### Values of basal-plane Drude plasma energy and density calculated for crystals that contain aluminium

For 10 crystals that contain aluminium, the basal-plane Drude plasma energy and density were calculated with r2SCAN. The calculations were performed with VASP, and the results are collected in the table.

```json
[
  {"crystal": "LaAl2Ge2 (P-3m1)", "basal-plane Drude plasma energy (eV)": 5.21, "density (g/cm³)": 5.008},
  {"crystal": "LaAl2As2 (P-3m1)", "basal-plane Drude plasma energy (eV)": 5.34, "density (g/cm³)": 5.024},
  {"crystal": "Al4CuPt (I422)", "basal-plane Drude plasma energy (eV)": 7.19, "density (g/cm³)": 6.661},
  {"crystal": "Al4CuIr (I422)", "basal-plane Drude plasma energy (eV)": 6.11, "density (g/cm³)": 6.713},
  {"crystal": "NbAl2Ru (I-4m2)", "basal-plane Drude plasma energy (eV)": 2.95, "density (g/cm³)": 6.765},
  {"crystal": "TiTaAl2 (P4/mmm)", "basal-plane Drude plasma energy (eV)": 5.28, "density (g/cm³)": 7.189},
  {"crystal": "TaAl2Ru (I-4m2)", "basal-plane Drude plasma energy (eV)": 3.06, "density (g/cm³)": 9.232},
  {"crystal": "TaAlRhRu (P4mm)", "basal-plane Drude plasma energy (eV)": 4.87, "density (g/cm³)": 11.745},
  {"crystal": "AlRhRuW (P4mm)", "basal-plane Drude plasma energy (eV)": 6.22, "density (g/cm³)": 12.307},
  {"crystal": "AlRu3W2 (P4/mmm)", "basal-plane Drude plasma energy (eV)": 7.08, "density (g/cm³)": 13.509}
]
```

No clear relation between the basal-plane Drude plasma energy and the density is apparent in this table.